For 7 crystals that contain copper, the table gives product of resistivity and mean free path and density of states near the Fermi level as calculated with PBEsol in GPAW. The column of mean atomic mass follows from the formula alone.

```
crystal      structure  resistivity × mean free path (×10⁻¹⁶ Ω m²)  mean atomic mass (u)  DOS within 0.2 eV of the Fermi level (states/eV per atom)
Cu2PtW          P4/mmm                                        6.82                   127                                                      1.196
CuRh              P3m1                                        7.13                    83                                                      1.059
InCuAu    half-Heusler                                        8.40                   125                                                      0.396
Cu2AgPt           P4mm                                        9.06                   108                                                      0.348
TiAlCoCu          P4mm                                       11.11                    49                                                      0.697
Al2CuAg           P3m1                                       11.11                    56                                                      0.273
BaAl3Cu           I4mm                                       13.10                    56                                                      0.469
```

Of the crystals in the table, BaAl3Cu has the largest product of resistivity and mean free path, 13.10 ×10⁻¹⁶ Ω m², and Cu2PtW the smallest product of resistivity and mean free path, 6.82 ×10⁻¹⁶ Ω m². In most cases, the mean atomic mass is lower where the product of resistivity and mean free path is larger.

BaAl3Cu runs against this: its product of resistivity and mean free path is larger than that of TiAlCoCu (13.10 ×10⁻¹⁶ Ω m² against 11.11 ×10⁻¹⁶ Ω m²), yet its mean atomic mass, 56 u, is higher than the 49 u of TiAlCoCu. For the 3 crystals that contain aluminium, the mean product of resistivity and mean free path comes to 11.77 ×10⁻¹⁶ Ω m². The other crystals give a mean of 7.85 ×10⁻¹⁶ Ω m².